Calculations with PBEsol in CP2K provided the maximum atomic spin moment and maximum gap near the Fermi level of the 9 point defects in crystals that contain titanium in the table. Structural relaxation was carried out beforehand with r2SCAN.

```
crystal     crystal structure                                      defect  max. spin moment of an atom (μB)  max. gap near the Fermi level (eV)
ZrHf2TiO8                 I-4                  Sc-doped, cell of 24 atoms                               0.2                                 3.2
HfTiAl4O10               Amm2           Ti interstitial, cell of 49 atoms                               0.0                                 2.8
HfTi2VO8                   Pm   O vacancy (site 6 of 8), cell of 23 atoms                               1.0                                 2.6
Zr3TiO8                 I-42m  Zr vacancy (8-fold site), cell of 23 atoms                               0.7                                 2.4
TiO2                     Pbcn                                    12.5% Ga                               0.2                                 2.2
Zr2HfTiO8                 I-4                  Sb-doped, cell of 48 atoms                               0.5                                 2.2
HfTi3O8                    Cm  Ti vacancy (site 1 of 3), cell of 35 atoms                               0.8                                 1.5
PbTiO3                   P4mm                  Mn-doped, cell of 40 atoms                               2.8                                 1.3
ZrHfTi2O8                Cmm2                                       25% V                               1.1                                 1.2
```

With 3.2 eV, the maximum gap near the Fermi level of Sc-doped ZrHf2TiO8 is the largest in the set. With 1.2 eV, that of ZrHfTi2O8 with 25% V is the smallest. For most pairs of crystals in the table, the one with the larger maximum gap near the Fermi level has the smaller maximum atomic spin moment. The O vacancy in HfTi2VO8 and TiO2 with 12.5% Ga do not follow this trend. The O vacancy in HfTi2VO8 has the larger maximum gap near the Fermi level (2.6 eV against 2.2 eV), but its maximum atomic spin moment is larger (1.0 μB against 0.2 μB).